A table of Debye temperatures for crystals that contain scandium

The Debye temperatures given below for 18 crystals that contain scandium come from calculations with SevenNet-0+D3(BJ) in SevenNet 0.13.0. The mean atomic mass needs no calculation, as it follows from the formula alone. Calculations of this kind do not show whether all of these crystals can be made, and some of them exist only on paper.

| crystal | structure | elastic Debye temperature (K) | mean atomic mass (u) |
|---|---|---|---|
| Sc2AsPO8 | I-4m2 | 610.1 | 26.98 |
| YScInN3 | Cmmm | 539.5 | 48.45 |
| YSc4GaN6 | Cm | 666.1 | 35.21 |
| Sc4AlN5 | C2/m | 788.0 | 27.68 |
| YScSiGeO7 | P1 | 496.2 | 31.51 |
| Sc2InN3 | Immm | 604.5 | 41.13 |
| ScAlInN3 | P3m1 | 574.3 | 38.13 |
| ScGa2InO6 | R3 | 508.5 | 39.52 |
| Y2ScInN4 | R3m | 504.3 | 49.20 |
| ScAlGa2O6 | R3 | 633.2 | 30.74 |
| Sc2AlGaO6 | Cm | 592.0 | 28.26 |
| ScIn3O6 | R3 | 429.8 | 48.54 |
| SrLi3ScTe4 | P-43m | 138.4 | 73.76 |
| Sc2SiGeO7 | Cm | 561.1 | 27.51 |
| LaY2ScO6 | R3 | 431.7 | 45.77 |
| Sr2ScTaO6 | C2/m | 388.5 | 49.71 |
| YScInN3 | P3m1 | 501.6 | 48.45 |
| ScGa2InO6 | Cm | 371.1 | 39.52 |

The mean atomic mass tends to run against the Debye temperature, being lower for most crystals whose Debye temperature is higher. A counterexample is Y2ScInN4, whose Debye temperature (504.3 K) is higher than that of ScGa2InO6 (Cm) (371.1 K) but whose mean atomic mass (49.20 u) is higher than the value for ScGa2InO6 (Cm) (39.52 u). For the 4 crystals that contain aluminium, the mean Debye temperature comes to 646.9 K, and for the rest it comes to 482.2 K.